These are my PET-OMat-S results from UPET 0.3.1 for 16 crystals that contain germanium, listing the transverse speed of sound, elastic constant C44 and density of each.

| crystal | transverse speed of sound (km/s) | C44 (GPa) | density (g/cm³) |
|---|---|---|---|
| Zn2AuPdGe2 (R3m) | 1.044 | 8 | 8.6 |
| GeSnTeSe (R3m) | 1.703 | 21 | 5.8 |
| NiGe2 (fluorite) | 1.832 | 18 | 7.2 |
| Gd2AgGe2 (P4/mbm) | 2.130 | 58 | 8.4 |
| HfPtGe (half-Heusler) | 2.134 | 72 | 12.6 |
| Ta6NiGe2 (P-62m) | 2.396 | 92 | 14.2 |
| Hf3Co3SiGe2 (P-6) | 2.680 | 114 | 10.9 |
| ZnGeAs2 (I-42d) | 2.728 | 47 | 5.1 |
| MoGe3 (Pm-3n) | 2.738 | 50 | 8.1 |
| Fe2Co3Ge (P-3m1) | 2.891 | 61 | 8.6 |
| Ru4GeP (P4mm) | 2.962 | 58 | 9.8 |
| MnCrGeP (P3m1) | 3.472 | 156 | 6.7 |
| Ti2Co2SiGe (P-6) | 3.598 | 106 | 6.5 |
| Si5Ge3Sn3C5 (R3m) | 3.601 | 61 | 4.8 |
| MnGeO3 (R3c) | 4.013 | 80 | 5.6 |
| MoSiGe (I4mm) | 4.315 | 147 | 7.5 |

In general, the elastic constant C44 and the transverse speed of sound go up together here. Where the elastic constant C44 is higher, the transverse speed of sound tends to be higher too. I'd point to Hf3Co3SiGe2 and Si5Ge3Sn3C5 as one exception. The elastic constant C44 is 114 GPa for Hf3Co3SiGe2 and 61 GPa for Si5Ge3Sn3C5, while the transverse speed of sound is 2.680 km/s for Hf3Co3SiGe2 and 3.601 km/s for Si5Ge3Sn3C5, so the transverse speed of sound of Hf3Co3SiGe2 is lower despite its higher elastic constant C44. Averaged over the 4 crystals that contain silicon, the elastic constant C44 is 107 GPa. For the rest it is 60 GPa. I get the highest elastic constant C44 for MnCrGeP, 156 GPa, and the lowest elastic constant C44 for Zn2AuPdGe2, 8 GPa.